Calculated gap between filled and empty levels and maximum atomic spin moment of point defects in crystals that contain gallium

Calculated values of gap between filled and empty levels and maximum atomic spin moment for 16 point defects in crystals that contain gallium follow. Method: PBE+D3(BJ). Program: SIESTA. Before these calculations, each structure was relaxed with PBEsol.

| crystal | crystal structure | defect | gap between filled and empty levels (eV) | max. spin moment of an atom (μB) |
|---|---|---|---|---|
| GaNO4 | I-4 | Cd-doped, cell of 24 atoms | 0.09 | 0.127 |
| AlGa4As5 | R3m | As vacancy (site 4 of 5), cell of 39 atoms | 0.00 | 0.174 |
| Ga2AsN | P-4m2 | N interstitial, cell of 33 atoms | 0.00 | 0.296 |
| GaInO3 | P6_3/mmc | In vacancy, cell of 29 atoms | 0.00 | 0.344 |
| AlGa2N3 | I-4m2 | Ge-doped, cell of 30 atoms | 0.00 | 0.347 |
| GaAl3N4 | P-43m | Si-doped, cell of 32 atoms | 0.00 | 0.361 |
| AlGaIn2O6 | P-6m2 | In vacancy, cell of 29 atoms | 0.02 | 0.361 |
| Sr3GaN3 | P6_3/m | Sr vacancy, cell of 27 atoms | 0.00 | 0.427 |
| MgAlGaO4 | Imma | Mg vacancy, cell of 27 atoms | 0.09 | 0.455 |
| MgGa2O4 | spinel | Mg vacancy, cell of 27 atoms | 0.19 | 0.477 |
| GaAlN2 | P-4m2 | N interstitial, cell of 33 atoms | 0.94 | 0.522 |
| GaN | wurtzite | Ga vacancy, cell of 35 atoms | 0.15 | 0.582 |
| Al2GaN3 | P3m1 | Al vacancy (site 1 of 2), cell of 23 atoms | 0.12 | 0.613 |
| Al2GaInO6 | R3 | 8.33% N | 0.36 | 0.620 |
| AlGa5N6 | P31m | Ga vacancy (site 1 of 2), cell of 35 atoms | 0.14 | 0.657 |
| GaInN2 | P3m1 | In vacancy (site 2 of 3), cell of 35 atoms | 0.03 | 0.697 |

- The maximum atomic spin moment mostly follows the gap between filled and empty levels, being larger in crystals whose gap between filled and empty levels is larger.
- The tendency fails for Cd-doped GaNO4 compared with the Sr vacancy in Sr3GaN3: gap between filled and empty levels 0.09 eV against 0.00 eV, yet maximum atomic spin moment 0.127 μB against 0.427 μB, so its maximum atomic spin moment is smaller despite its larger gap between filled and empty levels.
- The largest maximum atomic spin moment belongs to the In vacancy in GaInN2 (0.697 μB), the smallest maximum atomic spin moment to Cd-doped GaNO4 (0.127 μB).